How films with (11-20) faces compare in mean nearest-neighbour distance, density of states near the Fermi level and surface energy

For 12 films with (11-20) faces, the mean nearest-neighbour distance, density of states near the Fermi level and surface energy were calculated with PBE in VASP 6.6.1, and the table gathers the results.

```
crystal        crystal structure    film  mean nearest-neighbour distance (Å)  DOS within 0.2 eV of the Fermi level (states/eV per atom)  surface energy (J/m²)
FePd(11-20)              WC type   6.8 Å                               2.5373                                                      0.933                    1.6
MoP(11-20)               WC type   9.7 Å                               2.4263                                                      0.899                    2.4
Hf2PN(11-20)                R-3m   3.4 Å                               2.1743                                                      0.668                    1.4
Ca2N(11-20)                 R-3m   5.4 Å                               2.2489                                                      0.626                    0.9
WMoN2(11-20)                P3m1   8.8 Å                               1.9953                                                      0.576                    1.2
ZrWN2(11-20)               P-6m2   3.7 Å                               2.0461                                                      0.495                    1.3
Al(11-20)                    hcp  10.0 Å                               2.7680                                                      0.456                    1.0
Cu2Pt(11-20)           CdI2 type   5.4 Å                               2.5061                                                      0.420                    1.7
Bi(11-20)                   R-3m   4.6 Å                               3.0729                                                      0.343                    0.2
PdTeSe(11-20)               P3m1   9.9 Å                               2.5339                                                      0.291                    0.5
ScVC2(11-20)                R-3m   9.2 Å                               2.0166                                                      0.276                    2.3
Be(11-20)                    hcp   3.4 Å                               2.1270                                                      0.157                    2.1
```

No other crystal in the table reaches the density of states near the Fermi level of FePd(11-20), 0.933 states/eV per atom, and none falls below that of Be(11-20), 0.157 states/eV per atom. In this table, mean nearest-neighbour distance and density of states near the Fermi level show no clear relation. A close match in mean nearest-neighbour distance does not guarantee one in density of states near the Fermi level. FePd(11-20) (2.5373 Å) and PdTeSe(11-20) (2.5339 Å) show this, with densities of states near the Fermi level of 0.933 states/eV per atom and 0.291 states/eV per atom.